The formation energy and elastic constant C11 shown for the following 16 crystals that contain cadmium were obtained by calculation, with SevenNet-l3i5 as the method and SevenNet 0.13.0 as the code.

| crystal | formation energy (eV/atom) | C11 (GPa) |
|---|---|---|
| In2CdGeO6 (P-6m2) | -1.306 | 189.17 |
| Cd5Te2Se2S (R3m) | -0.546 | 60.04 |
| LaCdCuAu (F-43m) | -0.427 | 89.96 |
| Mg4Cd3O7 (R-3m) | -1.927 | 228.62 |
| ZnAl4CdO8 (F-43m) | -2.520 | 241.71 |
| GdCdHgPt (F-43m) | -0.557 | 83.81 |
| ZrCdCu2Se4 (I-42m) | -0.574 | 59.44 |
| Cd4Te2SeS (P4/mmm) | -0.352 | 89.73 |
| MgZn3Cd2O6 (R3) | -1.465 | 152.23 |
| MgZnCd2O4 (P3m1) | -1.472 | 134.70 |
| Cd4Hg2TeSe5 (P3m1) | -0.462 | 57.83 |
| CdAgN (P-6m2) | 0.552 | 94.06 |
| Zn2CdHg3Se6 (P3m1) | -0.414 | 63.59 |
| Y2CdSiO6 (R-3) | -2.694 | 254.26 |
| MgIn4CdO8 (F-43m) | -1.664 | 181.74 |
| Zn2In2CdO6 (R3m) | -1.364 | 186.44 |

- The highest elastic constant C11 in the table belongs to Y2CdSiO6, at 254.26 GPa, and the lowest to Cd4Hg2TeSe5, at 57.83 GPa.
- In most cases, a crystal whose formation energy is higher has a lower elastic constant C11.
- Compare CdAgN with ZrCdCu2Se4: the formation energy is 0.552 eV/atom for CdAgN and -0.574 eV/atom for ZrCdCu2Se4, so CdAgN has the higher formation energy. Its elastic constant C11, however, is higher, 94.06 GPa against 59.44 GPa.
- The same kind of exception appears for In2CdGeO6 and MgZnCd2O4. Of the two, In2CdGeO6 has the higher formation energy, -1.306 eV/atom against -1.472 eV/atom, but its elastic constant C11 is higher: 189.17 GPa against 134.70 GPa for MgZnCd2O4.
- On average, the elastic constant C11 is 196.11 GPa for the 8 crystals that contain oxygen, and 74.81 GPa for the rest.